Table of calculated electronic permittivity, band gap and birefringence: crystals of space group R-3m

We calculate the electronic permittivity, band gap and birefringence of 6 crystals of space group R-3m with PBEsol, using VASP, and collect the values in the table below.

```
crystal	electronic relative permittivity	band gap (eV)	birefringence, extraordinary less ordinary index
Na5BrCl4	2.651	4.14	-0.0043
CsKCl2	2.472	4.91	0.0032
BaHgO2	3.728	2.32	0.2932
SrHgO2	3.849	2.28	0.3024
CaHgO2	4.277	2.23	0.3192
Sr2CuBrO2	3.903	2.37	-0.0662
```

Where the birefringence is higher, the band gap is mostly smaller. CsKCl2 departs from this tendency: its birefringence is higher than that of Sr2CuBrO2 (0.0032 against -0.0662), yet its band gap is larger (4.91 eV against 2.37 eV). With only one element exchanged down its group, the birefringence drops step by step: CaHgO2 0.3192, SrHgO2 0.3024, BaHgO2 0.2932.